Calculations with HSE06@PBE in GPAW were carried out for 12 films that contain caesium. The table gives the resulting ionisation energy, electron affinity and minimum direct gap. The geometries were taken from an earlier relaxation carried out with PBEsol.

```
crystal         crystal structure    film  ionisation energy (eV)  electron affinity (eV)  minimum direct gap (eV)
Cs2PtC2(11-20)              P-3m1   5.6 Å                     1.9                   0.605                     1.98
CsRbSe(100)                P4/nmm   8.6 Å                     3.9                   1.605                     2.34
CsInTe3(010)               P2_1/c  13.3 Å                     4.6                   2.796                     1.85
CsTlICl(110)                 P4mm  17.1 Å                     5.3                   1.941                     3.33
Cs2TeI6(111)                Fm-3m  20.1 Å                     6.0                   4.149                     1.95
Cs2ZrI6(111)                Fm-3m   6.7 Å                     6.3                   3.049                     3.27
CsCl(110)               CsCl type  11.5 Å                     6.4                   0.777                     5.66
CsRbCl2(10-10)              P-3m1   8.0 Å                     7.3                   1.481                     5.87
Cs2BrClO6(010)                 Cm   9.6 Å                     7.5                   1.746                     5.79
Cs2InAgF6(110)              Fm-3m  12.7 Å                     7.6                   3.415                     4.17
Cs2SnCl6(111)               Fm-3m   6.0 Å                     7.9                   3.517                     4.35
CsBrF6(11-20)                 R-3  11.9 Å                     9.1                   3.939                     5.18
```

Of the crystals in the table, CsRbCl2(10-10) has the largest minimum direct gap at 5.87 eV, and CsInTe3(010) the smallest at 1.85 eV. As a rule, the crystals whose ionisation energy is higher are also those whose minimum direct gap is larger. The tendency is not without exceptions. Not every pair follows the trend, however. Cs2InAgF6(110) has a higher ionisation energy than CsCl(110), with 7.6 eV compared with 6.4 eV, but its minimum direct gap of 4.17 eV is smaller than the 5.66 eV of CsCl(110). Another exception is found for Cs2SnCl6(111) and CsRbCl2(10-10). Although Cs2SnCl6(111) has the higher ionisation energy, at 7.9 eV against 7.3 eV, its minimum direct gap of 4.35 eV is smaller than the 5.87 eV obtained for CsRbCl2(10-10). Although the ionisation energy is almost identical for Cs2BrClO6(010) (7.5 eV) and Cs2InAgF6(110) (7.6 eV), the minimum direct gap is 5.79 eV for the former and 4.17 eV for the latter.